**Calculated values of formation energy, Debye temperature and shear modulus, crystals that contain tellurium**

The following 9 crystals that contain tellurium were calculated with PET-OMat-S in UPET. The table gives their formation energy, Debye temperature and shear modulus.

```
crystal       structure  formation energy (eV/atom)  elastic Debye temperature (K)  shear modulus (GPa)
CdSnTeS             R3m                       −0.35                            136                 8.46
MgCdHg3Te5         Imm2                       −0.36                            147                13.48
CdTe             P3_121                       −0.36                            163                14.89
CrAgTe2           P-3m1                       −0.13                            167                14.73
MgZnCd4Te6           Cm                       −0.53                            167                13.92
ZnAg2GeTe4          I-4                       −0.20                            172                15.13
HfTi2Te3          P-62c                       −0.63                            320                60.82
BeTe        zinc blende                       −0.38                            327                39.44
Fe2Te3Se             Pm                       −0.20                            358                68.90
```

The data give no clear connection between formation energy and shear modulus. The formation energy ranges from −0.63 eV/atom for HfTi2Te3 to −0.13 eV/atom for CrAgTe2.